Mean nearest-neighbour distance, effective electron mass and minimum direct gap of crystals of three elements

This record gives calculated mean nearest-neighbour distance, effective electron mass and minimum direct gap for 8 crystals of three elements. The calculations were run in the unnamed code with PBEsol. The mean atomic mass listed was obtained from the formula of each crystal.

```
crystal  structure  mean nearest-neighbour distance (Å)  electron mass (mₑ)  minimum direct gap (eV)  mean atomic mass (u)
Si2SnO6       C222                                1.652                 0.6                      3.3                    30
HfGeO4      P6_3mc                                1.771                 0.7                      4.6                    53
HfGeO4       F-43m                                1.771                 0.7                      4.6                    53
MnAl2O4     spinel                                1.935                 0.4                      2.3                    25
LaTaO4        Pbca                                2.036                 0.5                      2.6                    64
TiCdN2        P3m1                                2.077                 0.3                      0.7                    47
NaNbS3         R3c                                2.393                 0.4                      0.8                    42
Ca6As3P       R-3m                                2.888                 0.6                      0.9                    50
```

The mean nearest-neighbour distance was largest for Ca6As3P (2.888 Å) and smallest for Si2SnO6 (1.652 Å). A larger minimum direct gap mostly went together with a smaller mean nearest-neighbour distance. The trend did not hold for Ca6As3P compared with TiCdN2. Although Ca6As3P had the larger minimum direct gap (0.9 eV versus 0.7 eV), its mean nearest-neighbour distance (2.888 Å) was larger than that of TiCdN2 (2.077 Å).